## Single layers compared by ionisation energy, effective electron mass, effective hole mass and electron affinity

The table lists the ionisation energy, effective electron mass, effective hole mass and electron affinity of 8 single layers, calculated with PBEsol in VASP 6.6.1.

\begin{tabular}{lrrrr}
\hline
crystal & ionisation energy (eV) & electron mass (mₑ) & hole mass (mₑ) & electron affinity (eV) \\
\hline
ZrHfSn2Se8 & 5.8 & 0.472 & 0.3 & 5.2 \\
YTe2I2 & 5.6 & 1.578 & 2.6 & 4.5 \\
ZrHfO4 & 7.9 & 1.411 & 1.7 & 3.4 \\
W2MoTe6 & 4.8 & 0.434 & 0.5 & 3.6 \\
Hf2SeS3 & 5.9 & 0.363 & 0.2 & 5.2 \\
Sc2GeTe4 & 5.3 & 1.358 & 0.3 & 4.6 \\
Ge2Bi2Te5 & 5.0 & 0.098 & 0.5 & 4.2 \\
ZnBiSbTe4 & 4.8 & 0.215 & 0.4 & 4.4 \\
\hline
\end{tabular}

When we move to crystals whose electron affinity is larger, the effective hole mass mostly becomes smaller. The tendency does not hold for YTe2I2 and W2MoTe6. Although YTe2I2 has a larger electron affinity (4.5 eV against 3.6 eV), its effective hole mass is larger than that of W2MoTe6 (2.6 mₑ against 0.5 mₑ).